Surface energy and work function, computed for films that contain silicon

This table contains 15 films that contain silicon with their surface energy and work function, calculated with PBEsol in SIESTA.

| crystal | crystal structure | film | surface energy (J/m²) | work function (eV) |
|---|---|---|---|---|
| ZrHfSi2(010) | P2_1/m | 3.8 Å | 2.223 | 3.8 |
| Fe2Si(11-20) | P-3m1 | 5.8 Å | 2.582 | 4.8 |
| SiGe2C(010) | Cm | 7.9 Å | 1.091 | 4.7 |
| WMoSi4(100) | C2/m | 3.9 Å | 2.771 | 4.4 |
| Ni2Pt2SiGe(11-20) | P3m1 | 3.9 Å | 1.963 | 4.9 |
| PdPtSi2(010) | Pmc2_1 | 6.0 Å | 2.310 | 4.9 |
| TiSi(010) | Cmmm | 6.2 Å | 1.435 | 3.4 |
| VMo2Si5Ge(010) | Cm | 9.0 Å | 2.374 | 4.1 |
| CoNi2Si6(100) | I4/mmm | 5.7 Å | 1.850 | 4.9 |
| PdPtSi(100) | I-4m2 | 10.1 Å | 1.591 | 5.1 |
| SrScSi2Sn2(010) | Amm2 | 4.2 Å | 0.704 | 3.0 |
| FePdSi4(11-20) | R-3m | 3.8 Å | 1.639 | 4.6 |
| HfTiSi2(100) | Pmn2_1 | 3.7 Å | 2.256 | 4.0 |
| AlCo2Si2(10-10) | P-3m1 | 10.2 Å | 2.686 | 4.6 |
| Y3Si2I(11-20) | P-3m1 | 8.3 Å | 1.258 | 3.2 |

The largest value of work function belongs to PdPtSi(100) (5.1 eV), the smallest to SrScSi2Sn2(010) (3.0 eV). In this table, surface energy does not follow work function in any clear way. Mean work function: 5.0 eV for the 3 crystals that contain platinum, 4.1 eV for the rest.